I ran SCAN calculations in VASP 6.6.1 for 12 crystals that contain mercury, and the table gives the resulting density and mean nearest-neighbour distance. The mean atomic mass did not need a calculation and simply followed from the chemical formula.

| crystal | density (g/cm³) | mean nearest-neighbour distance (Å) | mean atomic mass (u) |
|---|---|---|---|
| Ti3Hg (Cu3Au type) | 8.3 | 2.8942 | 86 |
| Mg2BeCd2HgSe6 (Pm) | 5.2 | 2.4737 | 80 |
| HgS (zinc blende) | 7.5 | 2.5560 | 116 |
| HgCdSe2 (P-4m2) | 6.8 | 2.6537 | 118 |
| Zr2CdHgS6 (R32) | 5.1 | 2.4945 | 69 |
| Mg2BeCd2HgS6 (Pm) | 4.2 | 2.3509 | 56 |
| HgSe (zinc blende) | 8.0 | 2.6643 | 140 |
| Mg2BeCd2HgTe6 (Pm) | 5.4 | 2.6793 | 104 |
| HgS (wurtzite) | 7.5 | 2.5534 | 116 |
| Hg4Se3S (P3m1) | 7.9 | 2.6222 | 134 |
| CdHgSeS (R3m) | 6.5 | 2.5717 | 106 |
| Cd5HgS6 (Pm) | 5.2 | 2.5359 | 80 |

There was a general tendency for a higher density to go with a higher mean atomic mass. Ti3Hg and HgCdSe2 did not fit this. The density of Ti3Hg was higher (8.3 g/cm³ against 6.8 g/cm³), but its mean atomic mass was lower, 86 u against 118 u. Even with heavier atoms, HgCdSe2 ended up less dense than Ti3Hg, because its volume per atom of 28.89 Å³ was larger than the 17.14 Å³ of Ti3Hg. Density follows directly from mean atomic mass divided by volume per atom. I split the table into the 7 crystals that contain cadmium and the remainder. The mean density was 5.5 g/cm³ for the first group and 7.8 g/cm³ for the second. The density ranged from 4.2 g/cm³ for Mg2BeCd2HgS6 up to 8.3 g/cm³ for Ti3Hg.

The calculations did not establish that every crystal here can be made. Several are known only on paper.